The table lists the density and effective electron mass of 14 crystals that contain yttrium, calculated with revPBE in SIESTA.

```
crystal      structure  density (g/cm³)  electron mass (mₑ)
YIn2N3           P-3m1              7.1                0.10
YGaN2             P3m1              5.0                0.13
YScGaN3           I4mm              5.4                0.16
YGaN2             R-3m              6.2                0.17
YScAlN3           I4mm              4.6                0.24
YAlN2             P3m1              4.1                0.24
YZn2InSi2N6         P1              5.2                0.26
YHSe             P-6m2              5.4                0.27
La2YAlO6          Amm2              5.5                0.67
YZnSiN3             Cc              4.8                0.68
YScN2             P3m1              4.2                0.75
La2YScO6          Amm2              5.4                1.04
LaYAl2O6           R32              5.7                1.31
LuYTa2O8            P2              8.2                2.18
```

Of the crystals listed, LuYTa2O8 has the largest effective electron mass (2.18 mₑ) and YIn2N3 the smallest (0.10 mₑ). Sorting by density does not bring the values of effective electron mass into any recognizable order.